Results for crystals that contain fluorine: mean nearest-neighbour distance and density

Calculated mean nearest-neighbour distance and density for 8 crystals that contain fluorine are tabulated here. Method: MACE-MPA-0, program: MACE. Unlike the other columns, the mean atomic mass needs no calculation: the formula fixes it.

\begin{tabular}{lrrr}
\hline
crystal & mean atomic mass (u) & mean nearest-neighbour distance (Å) & density (g/cm³) \\
\hline
Ag2F (CdI2 type) & 78.25 & 2.50 & 8.4 \\
Sc3C2F (P-3m1) & 29.65 & 2.27 & 3.8 \\
TiF2 (fluorite) & 28.62 & 2.25 & 4.1 \\
BaZnF4 (Cmc2\_1) & 46.45 & 2.15 & 4.8 \\
BaCuF4 (Cmc2\_1) & 46.14 & 2.13 & 5.0 \\
MgF2 (rutile) & 20.77 & 2.02 & 3.0 \\
MnAgF4 (P-43m) & 39.80 & 1.96 & 3.6 \\
KHF2 (I4/mcm) & 19.53 & 1.57 & 2.2 \\
\hline
\end{tabular}

Ag2F has the highest density (8.4 g/cm³), KHF2 the lowest (2.2 g/cm³). Crystals with a higher mean atomic mass mostly have a higher density.

The comparison between MnAgF4 and TiF2 breaks the pattern. The mean atomic mass is 39.80 u for MnAgF4 and 28.62 u for TiF2, but the density of MnAgF4, 3.6 g/cm³, is lower than the 4.1 g/cm³ found for TiF2. Density equals mean atomic mass over volume per atom. MnAgF4 has heavier atoms than TiF2, but they take up 18.36 Å³ against 11.72 Å³, and that is why MnAgF4 ends up less dense.